## Lattice parameter c, elastic constant C13 and volume per atom of crystals of space group P-6m2 that contain sulfur, calculated values

We report the lattice parameter c, elastic constant C13 and volume per atom of 6 crystals of space group P-6m2 that contain sulfur. Each value was calculated with LDA, as implemented in SIESTA. LDA usually gives volumes slightly smaller than measured, and therefore densities slightly too high.

| crystal | c (Å) | C13 (GPa) | volume per atom (Å³) |
|---|---|---|---|
| TiMoS4 | 11.67 | 16.7 | 17.2 |
| HfMoS4 | 11.81 | 13.8 | 18.4 |
| ZrWS4 | 11.86 | 13.0 | 18.6 |
| Al2SeS | 15.94 | 12.0 | 22.6 |
| TaMoS4 | 11.90 | 11.9 | 17.6 |
| TaWS4 | 11.91 | 11.5 | 17.6 |

The elastic constant C13 spans from 11.5 GPa for TaWS4 to 16.7 GPa for TiMoS4. Crystals with a larger lattice parameter c tend to have a lower elastic constant C13. Al2SeS departs from this trend. Its lattice parameter c is larger than that of TaMoS4 (15.94 Å against 11.90 Å), yet its elastic constant C13 is higher (12.0 GPa against 11.9 GPa). The mean elastic constant C13 is 14.1 GPa among the 3 crystals that contain molybdenum and 12.2 GPa among the rest.